For 13 crystals that contain iron, the formation energy, density and mean nearest-neighbour distance were calculated with PET-OMat-S, using UPET. The results are given in the following table. The mean atomic mass given in the table was not a result of the calculations but followed directly from the chemical formula.

<table>
<tr><th>crystal</th><th>formation energy (eV/atom)</th><th>density (g/cm³)</th><th>mean nearest-neighbour distance (Å)</th><th>mean atomic mass (u)</th></tr>
<tr><td>Fe2Ni3Pt3 (Pmm2)</td><td>-0.1688</td><td>13.834</td><td>2.53</td><td>109.13</td></tr>
<tr><td>MnFeNi3Pt3 (Pmm2)</td><td>-0.2317</td><td>13.731</td><td>2.61</td><td>109.01</td></tr>
<tr><td>FeCo3Pt2 (P3m1)</td><td>0.0223</td><td>13.444</td><td>2.53</td><td>103.80</td></tr>
<tr><td>Fe2Co5Pt3 (P3m1)</td><td>0.0681</td><td>12.861</td><td>2.52</td><td>99.16</td></tr>
<tr><td>MnFe4Ni3Pt2 (Pm)</td><td>-0.1200</td><td>11.151</td><td>2.53</td><td>84.46</td></tr>
<tr><td>Fe5Pt (P4/mmm)</td><td>-0.0493</td><td>10.529</td><td>2.50</td><td>79.05</td></tr>
<tr><td>MnFe2Ni6Pd3 (Pm)</td><td>-0.0883</td><td>9.340</td><td>2.52</td><td>69.84</td></tr>
<tr><td>FeGe2 (I4/mcm)</td><td>-0.0611</td><td>7.646</td><td>2.53</td><td>67.03</td></tr>
<tr><td>Fe7CoNi5Pd (P4mm)</td><td>-0.0347</td><td>8.832</td><td>2.50</td><td>60.70</td></tr>
<tr><td>FeCoNi (C2/m)</td><td>-0.0119</td><td>8.653</td><td>2.48</td><td>57.82</td></tr>
<tr><td>Fe3Ni5 (Amm2)</td><td>-0.0166</td><td>9.084</td><td>2.44</td><td>57.62</td></tr>
<tr><td>Fe2P (Pnma)</td><td>-0.4993</td><td>7.210</td><td>2.20</td><td>47.55</td></tr>
<tr><td>SrMg2FeH8 (P-3m1)</td><td>-0.3978</td><td>2.873</td><td>1.78</td><td>16.68</td></tr>
</table>

- The formation energy ranged from -0.4993 eV/atom for Fe2P to 0.0681 eV/atom for Fe2Co5Pt3.
- For these crystals, the formation energy was not a useful guide to the density, as the two showed no clear relation.
- The 4 crystals that contain cobalt had a mean formation energy of 0.0109 eV/atom, against -0.1814 eV/atom for the others.